Table of crystals that contain chlorine: densities of states near the Fermi level

Calculated densities of states near the Fermi level are given for 6 crystals that contain chlorine. The calculations were done with vdW-DF-C09 in SIESTA. Before these calculations, the structures had been relaxed with PBE+D3(BJ). The mean atomic mass is not a result of the calculations. It follows from the formula.

\begin{tabular}{lrrr}
\hline
crystal & structure & DOS within 0.2 eV of the Fermi level (states/eV per atom) & mean atomic mass (u) \\
\hline
AuBiAsCl & R3m & 0.7 & 129.08 \\
NbBi2SbCl2 & P3m1 & 0.6 & 117.25 \\
NbSbAs2Cl2 & P3m1 & 0.7 & 72.57 \\
NbSbP2Cl2 & P3m1 & 0.5 & 57.92 \\
NbPCl & P-6m2 & 0.5 & 53.11 \\
VSbN2Cl2 & R3m & 0.4 & 45.27 \\
\hline
\end{tabular}

A tendency is seen between density of states near the Fermi level and mean atomic mass. Where the density of states near the Fermi level is higher, the mean atomic mass is mostly higher too. NbSbAs2Cl2 is an exception. Its density of states near the Fermi level is higher than that of NbBi2SbCl2 (0.7 states/eV per atom against 0.6 states/eV per atom). Yet its mean atomic mass, 72.57 u, is lower than that of NbBi2SbCl2, 117.25 u.